Using Quantum ESPRESSO, the c-axis product of resistivity and mean free path, elastic constant C44, elastic constant C11 and c-axis Drude plasma energy were calculated at the PBEsol level for 6 crystals of three elements, and the values are summarised in the following table.

| crystal | structure | c-axis product of resistivity and mean free path (×10⁻¹⁶ Ω m²) | C44 (GPa) | C11 (GPa) | c-axis Drude plasma energy (eV) |
|---|---|---|---|---|---|
| TiAl2Pt | P4/mmm | 18.2 | 112.55 | 213 | 4.0 |
| TiVC | P4/nmm | 10.9 | 123.63 | 371 | 3.7 |
| TiWN | P3m1 | 9.4 | 127.22 | 489 | 5.7 |
| TaAlC2 | R-3m | 17.8 | 101.44 | 543 | 4.7 |
| TiTaC2 | R-3m | 9.1 | 241.46 | 597 | 6.3 |
| TaW2N3 | P-6m2 | 10.2 | 146.26 | 677 | 5.4 |

The elastic constant C44 broadly decreases as the c-axis product of resistivity and mean free path increases across the table. TiAl2Pt and TaAlC2 depart from this pattern: with 18.2 ×10⁻¹⁶ Ω m² against 17.8 ×10⁻¹⁶ Ω m², TiAl2Pt has the larger c-axis product of resistivity and mean free path, yet its elastic constant C44 of 112.55 GPa is higher than the 101.44 GPa found for TaAlC2.

Crystals that contain tantalum, of which there are 3, show a mean elastic constant C44 of 163.05 GPa, against 121.13 GPa for the rest of the table. TiTaC2 shows the highest elastic constant C44 (241.46 GPa) and TaAlC2 the lowest (101.44 GPa).